## Values of distance to the site's neighbours and change in volume per atom in a set of point defects in crystals that contain tellurium

Below are Stillinger-Weber values of distance to the site's neighbours and change in volume per atom for 11 point defects in crystals that contain tellurium, all calculated with LAMMPS 22 Jul 2025.

```json
[
  {"crystal": "Hg3Te2S", "crystal structure": "P3m1", "defect": "Cd-doped, cell of 24 atoms", "mean distance to neighbours (Å)": 2.7706, "change in volume (%)": 0.069},
  {"crystal": "ZnTe", "crystal structure": "wurtzite", "defect": "Hg-doped, cell of 36 atoms", "mean distance to neighbours (Å)": 2.7615, "change in volume (%)": 0.965},
  {"crystal": "ZnHg2Te3", "crystal structure": "Imm2", "defect": "Cd-doped, cell of 30 atoms", "mean distance to neighbours (Å)": 2.7921, "change in volume (%)": 1.242},
  {"crystal": "Cd5Te4Se", "crystal structure": "R3m", "defect": "Zn-doped, cell of 30 atoms", "mean distance to neighbours (Å)": 2.6043, "change in volume (%)": -1.252},
  {"crystal": "HgTe", "crystal structure": "zinc blende", "defect": "Se-doped, cell of 32 atoms", "mean distance to neighbours (Å)": 2.6635, "change in volume (%)": -1.118},
  {"crystal": "Cd2Hg4Te3S3", "crystal structure": "P3m1", "defect": "Se-doped, cell of 36 atoms", "mean distance to neighbours (Å)": 2.6531, "change in volume (%)": 0.656},
  {"crystal": "HgCdTe2", "crystal structure": "P-4m2", "defect": "Se-doped, cell of 32 atoms", "mean distance to neighbours (Å)": 2.6621, "change in volume (%)": -1.217},
  {"crystal": "Zn6Te5S", "crystal structure": "Cm", "defect": "Cd-doped, cell of 36 atoms", "mean distance to neighbours (Å)": 2.7557, "change in volume (%)": 1.066},
  {"crystal": "CdTe", "crystal structure": "wurtzite", "defect": "S-doped, cell of 36 atoms", "mean distance to neighbours (Å)": 2.5935, "change in volume (%)": -1.672},
  {"crystal": "Hg2TeSe", "crystal structure": "R3m", "defect": "Zn-doped, cell of 28 atoms", "mean distance to neighbours (Å)": 2.5951, "change in volume (%)": -1.306},
  {"crystal": "CdHg4Te5", "crystal structure": "R3m", "defect": "S-doped, cell of 30 atoms", "mean distance to neighbours (Å)": 2.5810, "change in volume (%)": -1.936}
]
```

S-doped CdHg4Te5 sits at the bottom of the change in volume per atom range with -1.936 %, and Cd-doped ZnHg2Te3 at the top with 1.242 %. Across the table, a larger distance to the site's neighbours and a larger change in volume per atom generally occur together.

Exceptions exist. One is Cd-doped Hg3Te2S, whose distance to the site's neighbours of 2.7706 Å is larger than the 2.7557 Å of Cd-doped Zn6Te5S, while its change in volume per atom of 0.069 % is smaller than the 1.066 % of Cd-doped Zn6Te5S. The comparison of Se-doped HgTe with Se-doped Cd2Hg4Te3S3 also runs against the tendency. Se-doped HgTe has a larger distance to the site's neighbours, 2.6635 Å compared with 2.6531 Å, while its change in volume per atom, -1.118 %, is smaller than that of Se-doped Cd2Hg4Te3S3, 0.656 %. The mean change in volume per atom is 1.091 % among the 3 crystals that contain zinc and -0.972 % among the rest.